Calculated mean nearest-neighbour distance and density for crystals of space group I4/mmm that contain tantalum

We take 16 crystals of space group I4/mmm that contain tantalum and compare their mean nearest-neighbour distance and density, calculated with r2SCAN using VASP. Mean atomic mass is read off the composition, so it is not a result of the runs.

| crystal | mean nearest-neighbour distance (Å) | density (g/cm³) | mean atomic mass (u) |
|---|---|---|---|
| TaNb3C2N2 | 2.213 | 9.688 | 64.0 |
| Ta3W2C5 | 2.200 | 14.841 | 97.1 |
| CaTa2Bi2O9 | 2.099 | 8.584 | 68.9 |
| CaLi2Ta2O7 | 2.026 | 6.255 | 44.0 |
| TaPd2 | 2.741 | 13.756 | 131.3 |
| Ta | 2.778 | 16.292 | 180.9 |
| Ta2PbBi2O9 | 2.111 | 9.875 | 80.8 |
| SrTa2Bi2O9 | 2.107 | 8.891 | 72.2 |
| TaV2N3 | 2.025 | 9.438 | 54.1 |
| TaAl2Ni | 2.727 | 8.392 | 73.4 |
| Ta2NbC3 | 2.217 | 12.145 | 81.8 |
| TaPt2 | 2.743 | 19.509 | 190.4 |
| TaNi2 | 2.579 | 12.773 | 99.4 |
| TaCo2Si2 | 2.317 | 9.462 | 71.0 |
| Sr4TaNbAl2O12 | 2.083 | 5.990 | 43.5 |
| Ta2Cu3 | 2.644 | 12.940 | 110.5 |

As the mean atomic mass goes up, the mean nearest-neighbour distance mostly goes up with it. Take Ta3W2C5 and TaAl2Ni: the mean atomic mass is higher for Ta3W2C5 (97.1 u against 73.4 u), but the mean nearest-neighbour distance is smaller (2.200 Å against 2.727 Å). The mean nearest-neighbour distance spans from TaV2N3, at 2.025 Å, to Ta, at 2.778 Å.